# Calculated elastic constant C33, bulk modulus and Debye temperature for a set of crystals of space group P-4m2 that contain sulfur

The elastic constant C33, bulk modulus and Debye temperature of 6 crystals of space group P-4m2 that contain sulfur were determined by PET-OMat-S+D3(BJ) calculations in UPET and are presented below.

```
crystal,C33 (GPa),bulk modulus (GPa),elastic Debye temperature (K)
Cd2TeS,57.6,47.9,170
Hg2SeS,62.9,51.9,158
Cd4TeS3,62.4,53.2,183
Mg2SeS,65.3,53.6,280
Cd2SeS,64.8,53.6,192
Zn2SeS,93.6,69.4,306
```

Among the crystals considered, Zn2SeS has the highest bulk modulus (69.4 GPa), while Cd2TeS has the lowest (47.9 GPa). In general, the bulk modulus is higher where the Debye temperature is higher, although the relation is not strict. A counterexample is given by Cd2TeS and Hg2SeS. With a Debye temperature of 170 K, Cd2TeS exceeds Hg2SeS (158 K) in this respect, but its bulk modulus, 47.9 GPa, is lower than the 51.9 GPa found for Hg2SeS. In the series Zn2SeS 69.4 GPa, Cd2SeS 53.6 GPa, Hg2SeS 51.9 GPa, where a single element is replaced by the next member of its group, the bulk modulus decreases at every step. Averaged over the 3 crystals that contain cadmium, the bulk modulus is 51.6 GPa. The other crystals average 58.3 GPa.